The table below gives the band gap, maximum zone-centre phonon frequency without LO shift and density for 17 crystals that contain phosphorus, all of them calculated with revPBE+D3(BJ) in CP2K.

| crystal | structure | band gap (eV) | max. phonon at Γ, no LO shift (cm⁻¹) | density (g/cm³) |
|---|---|---|---|---|
| Al2SbP | R-3m | 0.000 | 334.30 | 4.6 |
| Al2BiP | R-3m | 0.000 | 317.26 | 6.2 |
| SnPbSbP | R3m | 0.417 | 356.18 | 5.6 |
| Al3B2As3P2 | Imm2 | 0.371 | 652.61 | 3.7 |
| Al3As2P | Imm2 | 1.548 | 443.19 | 3.4 |
| Ag5PS4I2 | Amm2 | 0.981 | 517.18 | 5.7 |
| Al2AsP | R-3m | 0.000 | 352.99 | 4.1 |
| In2AsP | P-4m2 | 0.185 | 304.92 | 5.2 |
| Al3As2P | P3m1 | 1.456 | 449.38 | 3.4 |
| GaB3P4 | P-43m | 0.393 | 736.75 | 3.6 |
| In2SbP | R3m | 0.000 | 299.35 | 5.3 |
| Al2AsP | R3m | 1.408 | 440.19 | 3.2 |
| AlInAsP | P3m1 | 0.856 | 398.27 | 4.3 |
| SnPbAsP | R3m | 0.523 | 364.98 | 5.6 |
| SrHgPBr | Pmm2 | 0.353 | 319.88 | 5.8 |
| BP | wurtzite | 0.986 | 846.54 | 3.1 |
| Al2InP2N | P3m1 | 0.000 | 531.88 | 3.8 |

I observe a general tendency for the maximum zone-centre phonon frequency without LO shift to be lower in crystals whose density is higher, with some exceptions. An exception is Ag5PS4I2: its density of 5.7 g/cm³ is higher than that of Al2AsP (R-3m) (4.1 g/cm³), but its maximum zone-centre phonon frequency without LO shift is higher, 517.18 cm⁻¹ compared with 352.99 cm⁻¹. Averaged over the 3 crystals that contain boron, the density is 3.5 g/cm³. For the other crystals the mean is 4.7 g/cm³. The calculated density is lowest for BP, with 3.1 g/cm³, and highest for Al2BiP, with 6.2 g/cm³. The series Al2AsP (R-3m) 4.1 g/cm³, Al2SbP 4.6 g/cm³, Al2BiP 6.2 g/cm³ differs only in one element, taken down a group, and the density rises monotonically along it.